Crystals that contain sulfur: mean nearest-neighbour distance and density

For 10 crystals that contain sulfur, the mean nearest-neighbour distance and density were computed at the LDA level with VASP. The table gives the results.

```
crystal      structure  mean nearest-neighbour distance (Å)  density (g/cm³)
Hg8Te4SeS3        P3m1                               2.6075              8.0
Hg3SeS2           P3m1                               2.5412              8.0
CsTiSeS           Pmm2                               2.5728              3.9
Zn3Cd2Se2S3        R3m                               2.3981              5.1
AgMo3S3         P6_3/m                               2.4927              7.0
HfS            WC type                               2.5632             10.7
Nb2S5             Pmmn                               2.2593              3.4
GeS2             I-42d                               2.2192              3.4
AgS               C2/c                               2.4008              6.4
HfS2          fluorite                               2.6447              7.1
```

As the density grows, the mean nearest-neighbour distance tends to grow with it, though not in every case. AgMo3S3 and CsTiSeS go against this tendency. AgMo3S3 has the higher density (7.0 g/cm³ against 3.9 g/cm³), yet its mean nearest-neighbour distance, 2.4927 Å, is smaller than that of CsTiSeS, 2.5728 Å. HfS and HfS2 do not follow the tendency either. HfS reaches the higher density of the two (10.7 g/cm³ against 7.1 g/cm³), yet its mean nearest-neighbour distance (2.5632 Å) is smaller than that of HfS2 (2.6447 Å).

Densities from LDA are usually slightly too high, as the volumes it gives are slightly smaller than measured.